### Results for crystals of space group Imm2, minimum direct gap and effective electron mass

Below are 9 crystals of space group Imm2 with their minimum direct gap and effective electron mass. The values were calculated with r2SCAN, using VASP. Before these calculations, the structures were relaxed with PBEsol, a different method. The mean atomic mass is not an output of the calculations but is fixed by the formula.

<table>
<tr><th>crystal</th><th>mean atomic mass (u)</th><th>minimum direct gap (eV)</th><th>electron mass (mₑ)</th></tr>
<tr><td>YScBN3</td><td>31.12</td><td>1.071</td><td>0.44</td></tr>
<tr><td>YScGaN3</td><td>40.93</td><td>2.075</td><td>0.38</td></tr>
<tr><td>Si5Sn</td><td>43.19</td><td>0.766</td><td>0.27</td></tr>
<tr><td>Zn3SnO4</td><td>47.36</td><td>2.207</td><td>0.49</td></tr>
<tr><td>SiGe</td><td>50.36</td><td>0.613</td><td>0.26</td></tr>
<tr><td>AlGa4In2P7</td><td>53.74</td><td>1.640</td><td>0.34</td></tr>
<tr><td>AlIn2SbAs2</td><td>88.04</td><td>0.451</td><td>0.05</td></tr>
<tr><td>Zn3Te2Se</td><td>88.39</td><td>1.675</td><td>0.12</td></tr>
<tr><td>Cd2HgSe2S</td><td>102.57</td><td>0.584</td><td>0.06</td></tr>
</table>

- As a tendency, a larger minimum direct gap goes with a larger effective electron mass.
- Not every pair follows the tendency. Zn3Te2Se has a larger minimum direct gap than YScBN3 (1.675 eV against 1.071 eV), yet its effective electron mass of 0.12 mₑ is smaller than the 0.44 mₑ of YScBN3.
- Of the crystals in the table, Zn3SnO4 has the largest minimum direct gap, 2.207 eV, and AlIn2SbAs2 the smallest minimum direct gap, 0.451 eV.

The calculations do not establish that all of these crystals can be made. A few of them exist only on paper.